Below are 8 films with (11-20) faces. For each, the minimum direct gap and electron affinity were calculated with HSE06, using the unnamed code. Before these calculations, all structures were relaxed with LDA.

```
crystal          crystal structure                    film  minimum direct gap (eV)  electron affinity (eV)
In2S3(11-20)                   R-3                   9.7 Å                      2.2                   5.029
MgSnN2(11-20)                  R3m                  10.1 Å                      1.2                   4.316
Zn2AsBr(11-20)                 R3m                  10.1 Å                      1.7                   3.715
Ga2SbP(11-20)                    –   8 Å, P at the surface                      2.1                   3.678
GaSb(11-20)                      –  8 Å, Sb at the surface                      1.8                   3.651
Ga2SbAs(11-20)                   –  8 Å, As at the surface                      2.0                   3.629
ScInO3(11-20)                  R-3                  10.7 Å                      4.0                   3.595
Si2Ge3Sn(11-20)               P3m1         8.0 Å, H-capped                      1.8                   3.125
```

The minimum direct gap reaches its maximum for ScInO3(11-20) and its minimum for MgSnN2(11-20). The two values are 4.0 eV and 1.2 eV. Knowing the minimum direct gap of a crystal in this table does not tell us much about its electron affinity.